### Crystals of space group P4/mmm: formation energy and volume per atom

For 12 crystals of space group P4/mmm, we calculated the formation energy and volume per atom with optB88-vdW, running SIESTA. Here is what came out.

\begin{tabular}{lrr}
\hline
crystal & formation energy (eV/atom) & volume per atom (Å³) \\
\hline
CoPtSi4 & -0.35 & 14.92 \\
CoIrSi4 & -0.37 & 14.60 \\
Al4Ni3Pt & -0.73 & 12.97 \\
La2TlCdAg4 & -0.27 & 23.69 \\
ScInN2 & -1.12 & 12.41 \\
CaCdSn2 & -0.44 & 26.20 \\
Sr2TiNbO6 & -3.46 & 12.77 \\
BaSn3Pb2O9 & -1.90 & 14.47 \\
InAg & 0.04 & 21.54 \\
Al4Ni3Rh & -0.76 & 12.67 \\
InSb & 0.09 & 29.29 \\
ZnCdSn2O4 & -1.12 & 14.57 \\
\hline
\end{tabular}

Where the volume per atom is larger, the formation energy is usually higher too. Compare BaSn3Pb2O9 with Al4Ni3Rh. The volume per atom is larger for BaSn3Pb2O9 (14.47 Å³ against 12.67 Å³), but the formation energy of BaSn3Pb2O9 is lower (-1.90 eV/atom against -0.76 eV/atom). The volume per atom barely separates CoIrSi4 from BaSn3Pb2O9, at 14.60 Å³ and 14.47 Å³, while the formation energy does, at -0.37 eV/atom and -1.90 eV/atom. If we take only the 3 crystals that contain oxygen, their mean formation energy is -2.16 eV/atom, while the rest of the table averages -0.43 eV/atom.